Densities of states at the Fermi level across crystals that contain ruthenium

Calculations with LDA in VASP supplied the densities of states at the Fermi level for the 7 crystals that contain ruthenium listed here. The crystal structures used here had previously been relaxed with PBE. The column for mean atomic mass stands apart from the others, since it is obtained from the formula alone.

```
crystal             mean atomic mass (u)  DOS at the Fermi level (states/eV per atom)
Ba2TiRuO6 (Fm-3m)                     52                                        0.387
La2AlRuO6 (P4/mmm)                    50                                        0.421
TiRuPb2O6 (Fm-3m)                     66                                        0.591
RhRu (R-3m)                          102                                        1.033
RhRu (P2/m)                          102                                        1.083
Ru4C (Pm-3m)                          83                                        1.223
RhRu (CsCl type)                     102                                        2.500
```

A higher mean atomic mass usually goes along with a higher density of states at the Fermi level, although the pattern is not strict. The trend fails for RhRu (R-3m) against Ru4C: RhRu (R-3m) leads in mean atomic mass (102 u against 83 u), but its density of states at the Fermi level is lower (1.033 states/eV per atom against 1.223 states/eV per atom).

Whether all of these crystals can be prepared is not something these calculations can settle, and several of them have so far existed only in theory.